I calculated the band gap and electron affinity of 8 films with (001) faces that contain chlorine with PBEsol, using VASP, and collected the results in the table below.

| crystal | crystal structure | film | band gap (eV) | electron affinity (eV) |
|---|---|---|---|---|
| AgCl(001) | rock salt | 13.6 Å | 0.8 | 4.49 |
| Cs2AgAuCl4(001) | – | 11 Å, Au at the surface | 1.5 | 3.70 |
| Na3Ag2Cl5(001) | – | 14 Å, Ag at the surface | 1.6 | 4.20 |
| CsTlCl2(001) | – | 14 Å, Tl at the surface | 3.4 | 2.74 |
| GaCl2(001) | Pnna | 14.2 Å | 3.6 | 3.41 |
| CsCl(001) | rock salt | 6.9 Å | 4.7 | 1.07 |
| Na3Li2Cl5(001) | – | 14 Å, Li at the surface | 4.9 | 2.32 |
| BaCl2(001) | Pnma | 18.7 Å | 5.0 | 1.54 |

Most crystals with a larger band gap come out with a smaller electron affinity. This does not hold for Na3Ag2Cl5(001) and Cs2AgAuCl4(001): Na3Ag2Cl5(001) has the larger band gap of the two, 1.6 eV against 1.5 eV, and still the larger electron affinity, 4.20 eV against 3.70 eV. In this table AgCl(001) reaches the largest electron affinity, 4.49 eV, while CsCl(001) has the smallest electron affinity, 1.07 eV. The mean electron affinity comes to 4.13 eV over the 3 crystals that contain silver, and to 2.22 eV over all others.